# Table of point defects in crystals that contain carbon with outward shift of the neighbours, defect formation energy and maximum shift of a host atom

We tabulate the outward shift of the neighbours, defect formation energy and maximum shift of a host atom for 10 point defects in crystals that contain carbon. Every entry was calculated. The method is MACE-MPA-0, and the program is MACE 0.3.16.

| crystal | crystal structure | defect | mean outward shift of neighbours (Å) | defect formation energy (eV) | max. shift of a host atom (Å) |
|---|---|---|---|---|---|
| GeSiC2 | P3m1 | Ge-on-C antisite (next to 4 Si), cell of 32 atoms | 0.29 | 4.0 | 0.3 |
| KCaCO3F | P-6m2 | Ca vacancy, cell of 27 atoms | 0.14 | 9.3 | 0.4 |
| ZrHf3C2N2 | Pmm2 | Hf vacancy (site 2 of 3), cell of 31 atoms | 0.10 | 5.1 | 0.1 |
| Hf2Ti3C2N3 | R3m | Ti vacancy (site 3 of 3), cell of 39 atoms | 0.09 | 5.6 | 0.1 |
| Ti4ZnSiC2 | P-6m2 | Ti vacancy (site 1 of 2), cell of 31 atoms | 0.06 | 4.5 | 0.2 |
| TaSiC2 | P3m1 | C vacancy (site 6 of 6), cell of 35 atoms | 0.03 | 1.3 | 0.5 |
| TiAlWC | R3m | Ti vacancy, cell of 27 atoms | 0.02 | 3.7 | 0.1 |
| Nb3P2C | R32 | P vacancy, cell of 23 atoms | -0.02 | 2.7 | 0.1 |
| MoSiC2 | R3m | C-on-Mo antisite, cell of 28 atoms | -0.17 | 2.8 | 0.3 |
| Na2PdC2 | P-3m1 | Pd-on-Na antisite, −2% biaxial strain in the (0001) plane, cell of 30 atoms | -0.21 | 1.6 | 0.2 |

Crystals with a larger outward shift of the neighbours mostly have a higher defect formation energy as well. This is a tendency, not a strict rule. The Ge-on-C antisite in GeSiC2 and the Ti vacancy in Hf2Ti3C2N3 go against this tendency. The Ge-on-C antisite in GeSiC2 has the larger outward shift of the neighbours, 0.29 Å against 0.09 Å. Yet its defect formation energy is lower, 4.0 eV against 5.6 eV. The C vacancy in TaSiC2 and the C-on-Mo antisite in MoSiC2 likewise go against the tendency. The outward shift of the neighbours of the C vacancy in TaSiC2 (0.03 Å) is larger than that of the C-on-Mo antisite in MoSiC2 (-0.17 Å). Even so, the defect formation energy of the C vacancy in TaSiC2 (1.3 eV) is lower than that of the C-on-Mo antisite in MoSiC2 (2.8 eV). We treat neutral defects only. Atoms are exchanged with the pure elements in the energies given.